## Calculated c-axis lattice thermal conductivity at 300 K, density and elastic constant C13 of crystals of space group R-3m

With PET-MAD-S 1.6 in UPET, the c-axis lattice thermal conductivity at 300 K, density and elastic constant C13 were calculated for 7 crystals of space group R-3m, and the table collects the results. Unlike the other columns, the mean atomic mass is fixed by the formula alone.

| crystal | c-axis lattice thermal conductivity at 300 K (W/(m K)) | mean atomic mass (u) | density (g/cm³) | C13 (GPa) |
|---|---|---|---|---|
| CuScO2 | 39 | 35.12 | 4.591 | 102.52 |
| GaAlN2 | 9 | 31.18 | 5.896 | 80.79 |
| SiSn | 10 | 73.40 | 4.471 | 27.61 |
| ZnGeN2 | 4 | 41.51 | 7.264 | 86.42 |
| MgCdSe2 | 2 | 73.66 | 5.630 | 40.51 |
| SiGe | 49 | 50.36 | 3.909 | 39.05 |
| CsLaTe2 | 1 | 131.75 | 5.037 | 15.57 |

Where the elastic constant C13 is higher, the mean atomic mass is mostly lower. An exception is CuScO2: its elastic constant C13 is higher than that of GaAlN2 (102.52 GPa against 80.79 GPa), yet its mean atomic mass is higher (35.12 u against 31.18 u).